Here are 14 crystals of three elements, and for each one we've got the elastic constant C13 and volume per atom, computed with PET-OMAD-S using UPET.

```
crystal            C13 (GPa)  volume per atom (Å³)
BaLi2Ga2 (I4/mmm)      14.93                23.238
Sn4PbS5 (I4/mmm)       15.90                24.040
Ca5Br8Cl2 (P4/n)       18.38                26.523
KLuS2 (R-3m)           28.74                24.069
Al3GaSb4 (P-4m2)       34.64                28.986
Ca4CCl4 (I4/mmm)       40.23                21.064
LaRu2P2 (I4/mmm)       58.05                17.068
Al2CuAg (P-3m1)        60.95                16.757
InCuAg2 (P3m1)         79.79                16.877
YTaO4 (I4_1/amd)       85.55                14.445
YSc4N5 (R-3m)          88.38                11.751
Hf2CN (P4/mmm)         93.17                11.788
ZrTi2C3 (I4/mmm)       96.05                10.953
K2W3O9 (P-3m1)        157.82                12.538
```

The range of volume per atom runs from 10.953 Å³ for ZrTi2C3 up to 28.986 Å³ for Al3GaSb4. Crystals with a larger volume per atom mostly have a lower elastic constant C13.

Al3GaSb4 and BaLi2Ga2 don't follow the trend. The volume per atom of Al3GaSb4 is 28.986 Å³, that of BaLi2Ga2 23.238 Å³, yet Al3GaSb4 has the higher elastic constant C13: 34.64 GPa against 14.93 GPa. There's a further exception with YSc4N5 and K2W3O9. The volume per atom of K2W3O9 (12.538 Å³) is larger than that of YSc4N5 (11.751 Å³), and yet the elastic constant C13 of K2W3O9, 157.82 GPa, is higher than that of YSc4N5, 88.38 GPa.